### Effective hole mass and volume per atom of crystals of four elements

Listed here are 9 crystals of four elements, each with its effective hole mass and volume per atom as calculated in Quantum ESPRESSO at the PBE level.

| crystal | hole mass (mₑ) | volume per atom (Å³) |
|---|---|---|
| BaMgC2O6 (R-3m) | 1.896 | 12.64 |
| ScAlGa2N4 (Pm) | 2.322 | 12.17 |
| HfSi2GeO8 (Cm) | 4.108 | 10.67 |
| Sr2CaMgF8 (I4/mmm) | 2.321 | 14.42 |
| Mg2SiGeO6 (R3) | 2.249 | 9.57 |
| Cs2KScH6 (Fm-3m) | 1.170 | 20.66 |
| ScAl2InN4 (I-4) | 1.601 | 12.76 |
| MgMoPb2O6 (Fm-3m) | 0.476 | 12.94 |
| MgZnSeS (Pmm2) | 0.443 | 23.29 |

Crystals with a larger effective hole mass mostly have a smaller volume per atom, although the trend is not strict. One exception to this is ScAlGa2N4, which has a larger effective hole mass than Mg2SiGeO6 (2.322 mₑ against 2.249 mₑ), yet its volume per atom of 12.17 Å³ is larger than the 9.57 Å³ of Mg2SiGeO6.

With PBE, calculated volumes tend to come out slightly larger than measured ones, which makes the densities slightly too low.